**Formation energy, band gap, mean nearest-neighbour distance and density of crystals of space group Pm-3m that contain sulfur from calculation**

For 6 crystals of space group Pm-3m that contain sulfur, the formation energy, band gap, mean nearest-neighbour distance and density listed here were calculated with SCAN, using VASP.

```
crystal  formation energy (eV/atom)  band gap (eV)  mean nearest-neighbour distance (Å)  density (g/cm³)
Cd4Te3S                       -0.34           0.00                                 2.96            6.910
Ca4Te3S                       -1.91           2.09                                 3.11            3.950
Sr4Te3S                       -2.02           2.26                                 3.28            4.494
Ba4Te3S                       -2.08           2.06                                 3.46            4.835
Ca4TeS3                       -2.21           2.49                                 2.94            3.136
Sr4TeS3                       -2.26           2.61                                 3.12            3.940
```

In general, a larger band gap goes with a lower density, though not in every case. An exception appears with Sr4Te3S and Ca4Te3S. Although Sr4Te3S has the larger band gap (2.26 eV against 2.09 eV), its density of 4.494 g/cm³ is higher than the 3.950 g/cm³ of Ca4Te3S.